Point defects in crystals that contain sulfur: distance to the site's neighbours and change in volume per atom

For 16 point defects in crystals that contain sulfur, the distance to the site's neighbours and change in volume per atom below were calculated with MACE-MPA-0 using MACE.

| crystal | crystal structure | defect | mean distance to neighbours (Å) | change in volume (%) |
|---|---|---|---|---|
| GeS | R3m | 12.5% Sb, −3% biaxial strain in the (0001) plane | 2.78 | 7.35 |
| HfSn3S8 | R-3m | 12.5% Cl | 2.83 | 6.12 |
| KYSO | Pmm2 | 12.5% Cl | 2.78 | 4.94 |
| ZnS | P6_3mc | In-doped, cell of 36 atoms | 2.50 | 1.08 |
| EuS | rock salt | 12.5% Sb | 3.06 | 6.19 |
| Cu3BiS3 | P2_12_12_1 | I-doped, cell of 28 atoms | 3.07 | 3.18 |
| La4Se3S | Pm-3m | N-doped, cell of 32 atoms | 2.72 | -1.25 |
| Zn4SeS3 | Pm | 6.25% Ga | 2.37 | -0.25 |
| Mg2CdSe2S | Cmc2_1 | 8.33% As | 2.56 | 0.72 |
| Mg2SnS4 | Pnma | Na-doped, cell of 28 atoms | 2.81 | 2.35 |
| In2Ag2Se3S | C2 | Cl-doped, cell of 32 atoms | 3.02 | 1.93 |
| ScCuSO | Pmm2 | 12.5% Zn | 2.17 | 0.28 |
| Na2In3AgS6 | C2/m | Sb-doped, cell of 36 atoms | 2.92 | 2.61 |
| Zn2Cd2SeS3 | R3m | Mg-doped, cell of 48 atoms | 2.45 | -0.58 |
| Ti4BS2N | P-3m1 | C-doped, cell of 32 atoms | 2.14 | 0.22 |
| Ag3SbS3 | R3c | Mg-doped, cell of 28 atoms | 2.38 | 1.38 |

Change in volume per atom and distance to the site's neighbours tend to rise together: a larger change in volume per atom mostly means a larger distance to the site's neighbours. Against this, GeS with 12.5% Sb has a larger change in volume per atom than Cl-doped In2Ag2Se3S (7.35 % against 1.93 %) but a smaller distance to the site's neighbours (2.78 Å against 3.02 Å). Of these crystals, I-doped Cu3BiS3 has the largest distance to the site's neighbours, at 3.07 Å, and C-doped Ti4BS2N the smallest distance to the site's neighbours, at 2.14 Å.